## Mean nearest-neighbour distance and band gap in a set of films with (010) faces that contain sulfur

For 7 films with (010) faces that contain sulfur, the mean nearest-neighbour distance and band gap were calculated with PBE, using VASP 6.6.1, and the results are collected in the following table.

| crystal | crystal structure | film | mean nearest-neighbour distance (Å) | band gap (eV) |
|---|---|---|---|---|
| Zn4CdTeS4(010) | R3m | 6.0 Å | 2.3557 | 1.9 |
| ZnCd2SeS2(010) | Imm2 | 4.1 Å | 2.4095 | 1.9 |
| ZnCd2Te2S(010) | Cm | 8.8 Å | 2.5098 | 1.6 |
| ZnCdHg2S4(010) | Cm | 10.3 Å | 2.4344 | 1.1 |
| SbAsTe2S(010) | C2/m | 8.1 Å | 2.5102 | 1.0 |
| As2Te2S(010) | C2/m | 5.8 Å | 2.4563 | 0.0 |
| InS(010) | Pnnm | 5.3 Å | 2.6566 | 0.0 |

In general, a larger mean nearest-neighbour distance goes together with a smaller band gap. An exception is SbAsTe2S(010). Its mean nearest-neighbour distance of 2.5102 Å exceeds the 2.4563 Å of As2Te2S(010), but its band gap, 1.0 eV, is larger than that of As2Te2S(010), 0.0 eV. Separating the 4 crystals that contain cadmium from the others gives mean band gaps of 1.6 eV and 0.3 eV, respectively.